# Lattice parameter b and lattice parameter a of crystals of space group Fmm2 that contain germanium

The following table contains calculated values of lattice parameter b and lattice parameter a for 8 crystals of space group Fmm2 that contain germanium. The calculations were carried out in the unnamed code with PBE.

| crystal | b (Å) | a (Å) |
|---|---|---|
| NiIr3Si2Ge2 | 7.377 | 5.9276 |
| Co2Ni2Si7Ge | 7.667 | 7.6601 |
| V4Co2Ni2Si3Ge | 7.738 | 7.7346 |
| V4Co2Ni2SiGe3 | 7.807 | 7.8029 |
| Si4Ge3Sn | 8.092 | 8.0600 |
| Si3Ge4Sn | 8.150 | 8.1341 |
| Si4GeSn3 | 8.425 | 8.3119 |
| SiGe4Sn3 | 8.570 | 8.5688 |

The largest lattice parameter a in the table is found for SiGe4Sn3 (8.5688 Å), and the smallest lattice parameter a for NiIr3Si2Ge2 (5.9276 Å). When the table is sorted by lattice parameter b, the crystals stand in the same order as when it is sorted by lattice parameter a. This holds for every crystal. If only the 4 crystals that contain tin are considered, a mean lattice parameter a of 8.2687 Å is obtained, compared with 7.2813 Å for the remaining crystals.